**Calculated electronic permittivities of crystals that contain oxygen**

This page gives calculated electronic permittivities for 10 crystals that contain oxygen. The calculations were done in VASP at the PBE level. The mean atomic mass in the table comes straight from the formula, not from the calculations.

```
crystal                electronic relative permittivity  mean atomic mass (u)
HfTiPb2O6 (I4/m)                                   7.30                 73.68
SrHfTiSnO6 (F-43m)                                 6.68                 52.87
HfGeO4 (Pc)                                        4.72                 52.52
BaTiSO2 (Pmm2)                                     6.41                 49.85
HfTiO4 (P2/c)                                      5.22                 48.39
ZrHfTi2O8 (P1)                                     6.23                 41.12
NaSr2LaTi4O12 (P-42m)                              6.44                 36.03
Na8SO3 (Pm-3m)                                     3.44                 22.00
Al2O3 (Pnnm)                                       2.54                 20.39
SiO2 (C2/c)                                        2.20                 20.03
```

Of all crystals in the table, HfTiPb2O6 has the highest electronic permittivity (7.30) and SiO2 the lowest electronic permittivity (2.20). On the whole, the electronic permittivity and the mean atomic mass go up together: a higher electronic permittivity tends to come with a higher mean atomic mass. NaSr2LaTi4O12 and HfGeO4 go the other way. Although the electronic permittivity of NaSr2LaTi4O12 (6.44) is higher than that of HfGeO4 (4.72), the mean atomic mass of NaSr2LaTi4O12 (36.03 u) is lower than that of HfGeO4 (52.52 u). If we split the table, the 6 crystals that contain titanium average 6.38 in electronic permittivity, and the remaining ones 3.23.